A comparison of lattice parameter c, elastic constant C13 and Young's modulus across crystals of space group I4_1/a

Here we consider 7 crystals of space group I4_1/a and report their lattice parameter c, elastic constant C13 and Young's modulus, which were calculated at the SevenNet-l3i5 level with SevenNet 0.13.0.

```
crystal,c (Å),C13 (GPa),Young's modulus (GPa)
NbAlO4,10.4055,137,110.99
HfGeS4,13.1749,70,83.73
HfGeSe4,13.8633,52,60.11
NaReO4,11.8464,17,26.21
BiAsS4,15.1023,37,25.78
KBrO4,13.2439,10,20.70
AgReO4,11.5633,27,11.33
```

Crystals with a higher elastic constant C13 tend to have a higher Young's modulus as well. Among the departures from this tendency is BiAsS4. Its elastic constant C13 of 37 GPa exceeds the 17 GPa of NaReO4, whereas its Young's modulus (25.78 GPa) is lower than the 26.21 GPa found for NaReO4.